### Computed electron affinity, ionisation energy and band gap, films with (001) faces

Included here are 10 films with (001) faces, each with its electron affinity, ionisation energy and band gap. The calculations were carried out in GPAW 26.7.0 at the HSE06@PBE level. The calculations use structures previously relaxed with a different method, r2SCAN.

```
crystal       crystal structure    film  electron affinity (eV)  ionisation energy (eV)  band gap (eV)
ZnSb(001)                  Pbca   8.1 Å                   3.934                    4.97           1.04
YN(001)               rock salt  17.2 Å                   2.630                    3.95           1.32
SnS2(001)                 Fd-3m  10.5 Å                   4.783                    6.61           1.82
Ag2CO3(001)              P2_1/m  14.8 Å                   5.264                    7.39           2.13
NaSbO2(001)                C2/c   6.6 Å                   2.856                    5.52           2.66
SnO2(001)                 Fd-3m   6.7 Å                   4.845                    7.54           2.69
Na3SbS4(001)              I-43m  17.8 Å                   3.795                    6.90           3.10
Cs3HF2(001)                Immm  12.8 Å                   0.637                    3.91           3.27
MgSiO3(001)                C2/c   4.9 Å                   1.979                    7.09           5.11
NaBiF6(001)               Fm-3m   4.3 Å                   6.064                   11.66           5.59
```

Across the set, electron affinity ranges from 0.637 eV for Cs3HF2(001) to 6.064 eV for NaBiF6(001). Crystals with a larger electron affinity generally also have a higher ionisation energy, although the pattern is not without exceptions. One counter-example is ZnSb(001), whose electron affinity of 3.934 eV is larger than the 1.979 eV of MgSiO3(001). Even so, its ionisation energy is lower, at 4.97 eV compared with 7.09 eV.